We look at 10 crystals that contain caesium in this table. The minimum direct gaps were calculated with PBEsol, using GPAW. We did not relax the structures with the same method. That step was done with PBE. The column for mean atomic mass needs no calculation. The formula gives it directly.

| crystal | structure | minimum direct gap (eV) | mean atomic mass (u) |
|---|---|---|---|
| Cs4HfSnI12 | R-3m | 0.566 | 130.6 |
| CsSbF6 | R-3 | 4.881 | 46.1 |
| CsZr2BiO6 | P4/mmm | 2.489 | 62.0 |
| Cs2CdFeSi6N6 | Fm-3m | 1.972 | 42.9 |
| Cs2CdFeC6N6 | Fm-3m | 4.049 | 36.9 |
| CsAuI3 | I4/mmm | 0.791 | 142.1 |
| CsAlO2 | Fd-3m | 4.145 | 48.0 |
| Cs2NaInCl6 | Fm-3m | 2.855 | 61.6 |
| Cs2O | R-3m | 1.000 | 93.9 |
| Cs2NaYF6 | Fm-3m | 6.730 | 49.2 |

The minimum direct gap spans a range from 0.566 eV for Cs4HfSnI12 to 6.730 eV for Cs2NaYF6. The mean atomic mass and the minimum direct gap mostly move in opposite directions here. Where the mean atomic mass is higher, the minimum direct gap is usually smaller. Take Cs2NaYF6 and Cs2CdFeSi6N6. The mean atomic mass of Cs2NaYF6 is higher, 49.2 u against 42.9 u. But its minimum direct gap is larger, 6.730 eV against 1.972 eV.